The following table covers 12 crystals of space group Cm. The Debye temperature, density and volume per atom given there were calculated in MACE 0.3.16 with MACE-MPA-0.

```json
[
  {"crystal": "LaY3Si6N8O6", "elastic Debye temperature (K)": 648, "density (g/cm³)": 4.415, "volume per atom (Å³)": 12.257},
  {"crystal": "ZrTaNbN3", "elastic Debye temperature (K)": 588, "density (g/cm³)": 10.028, "volume per atom (Å³)": 11.235},
  {"crystal": "Sc3Al2GaN6", "elastic Debye temperature (K)": 546, "density (g/cm³)": 3.768, "volume per atom (Å³)": 12.582},
  {"crystal": "Co8Si7Ge", "elastic Debye temperature (K)": 521, "density (g/cm³)": 6.497, "volume per atom (Å³)": 11.831},
  {"crystal": "Nb4AsP3", "elastic Debye temperature (K)": 509, "density (g/cm³)": 7.002, "volume per atom (Å³)": 15.992},
  {"crystal": "Co4NiCu", "elastic Debye temperature (K)": 461, "density (g/cm³)": 8.927, "volume per atom (Å³)": 11.098},
  {"crystal": "Sc3GaIn2N6", "elastic Debye temperature (K)": 432, "density (g/cm³)": 4.946, "volume per atom (Å³)": 14.499},
  {"crystal": "Si7Ge3SnC5", "elastic Debye temperature (K)": 430, "density (g/cm³)": 4.156, "volume per atom (Å³)": 14.813},
  {"crystal": "Fe2Ni2Pt", "elastic Debye temperature (K)": 353, "density (g/cm³)": 11.254, "volume per atom (Å³)": 12.517},
  {"crystal": "Mg2ZnCdCu2O6", "elastic Debye temperature (K)": 334, "density (g/cm³)": 4.847, "volume per atom (Å³)": 12.832},
  {"crystal": "VSb3N5", "elastic Debye temperature (K)": 221, "density (g/cm³)": 5.544, "volume per atom (Å³)": 16.182},
  {"crystal": "Mg4ZnHg3Te6Se2", "elastic Debye temperature (K)": 170, "density (g/cm³)": 5.281, "volume per atom (Å³)": 33.172}
]
```

The Debye temperature is highest for LaY3Si6N8O6 and lowest for Mg4ZnHg3Te6Se2, at 648 K and 170 K. There is a general tendency for the volume per atom to be smaller where the Debye temperature is higher. For Nb4AsP3 and Fe2Ni2Pt the tendency is reversed. The Debye temperature is 509 K for Nb4AsP3 and 353 K for Fe2Ni2Pt, while the volume per atom is 15.992 Å³ and 12.517 Å³, so that the volume per atom of Nb4AsP3 is larger despite its higher Debye temperature. Of the crystals in the table, 3 contain silicon. Their mean Debye temperature is 533 K, while that of the others is 402 K.